**Table of substitution energy and density of states near the Fermi level for point defects in crystals that contain gold**

Calculated values of substitution energy and density of states near the Fermi level are given below for 11 point defects in crystals that contain gold. All calculations were performed with PBEsol in the unnamed plane-wave code.

\begin{tabular}{lrrrr}
\hline
crystal & crystal structure & defect & substitution energy (eV) & DOS within 0.4 eV of the Fermi level (states/eV per atom) \\
\hline
AgAu3 & Cu3Au type & Li-doped, cell of 32 atoms & -1.22 & 0.29 \\
LaNiAuSn2 & Cmme & Sb-doped, cell of 30 atoms & -0.12 & 0.41 \\
MgAu2Sn2Pb & R3m & Bi-doped, cell of 24 atoms & 0.02 & 0.38 \\
V2AuPdS4 & P-3m1 & In-doped, cell of 32 atoms & 5.14 & 0.42 \\
AuSn4 & C2/c & As-doped, cell of 30 atoms & 0.35 & 0.42 \\
Cu5Au3Sn8 & P2/m & In-doped, cell of 32 atoms & -0.01 & 0.34 \\
In2CoAu2 & P3m1 & Cu-doped, cell of 30 atoms & 0.30 & 0.77 \\
Ta3Au & Pm-3n & Ag-doped, cell of 32 atoms & 1.15 & 1.11 \\
ThAu & Cmcm & Zr-doped, cell of 24 atoms & 0.41 & 0.98 \\
CuAuSn2 & P3m1 & Ag-doped, cell of 36 atoms & 0.20 & 0.33 \\
AuSn & NiAs type & Pt-doped, cell of 32 atoms & -0.68 & 0.34 \\
\hline
\end{tabular}

- The substitution energy ranges from -1.22 eV for Li-doped AgAu3 to 5.14 eV for In-doped V2AuPdS4.
- In general, the density of states near the Fermi level is higher where the substitution energy is higher.
- One exception is given by Ag-doped CuAuSn2 and Sb-doped LaNiAuSn2, with values of substitution energy of 0.20 eV and -0.12 eV and values of density of states near the Fermi level of 0.33 states/eV per atom and 0.41 states/eV per atom. Here the crystal with the higher substitution energy, Ag-doped CuAuSn2, has the lower density of states near the Fermi level.

All defects are taken as neutral. Their energies refer to atoms exchanged with the pure elements.